# Computed density, lattice parameter a and density of states near the Fermi level for crystals of the CsCl type

This table covers 7 crystals of the CsCl type. The density, lattice parameter a and density of states near the Fermi level shown for each were computed with HSE06, and the runs were done in VASP 6.6.1.

| crystal | density (g/cm³) | a (Å) | DOS within 0.2 eV of the Fermi level (states/eV per atom) |
|---|---|---|---|
| TaPt | 18.7 | 3.2229 | 1.05 |
| AuPt | 19.9 | 3.1981 | 0.49 |
| CuAg | 9.6 | 3.0988 | 0.25 |
| CuAu | 14.7 | 3.0908 | 0.23 |
| GaRu | 10.6 | 2.9947 | 0.53 |
| AlRu | 8.1 | 2.9716 | 0.51 |
| CoSi | 6.9 | 2.7626 | 0.10 |

There is a tendency for the lattice parameter a and the density to rise together, so a larger lattice parameter a usually comes with a higher density. Compare TaPt and AuPt. The lattice parameter a is larger for TaPt (3.2229 Å against 3.1981 Å), but the density of TaPt is lower (18.7 g/cm³ against 19.9 g/cm³), contrary to the trend. In this table, TaPt has the largest lattice parameter a, at 3.2229 Å, and CoSi the smallest, at 2.7626 Å.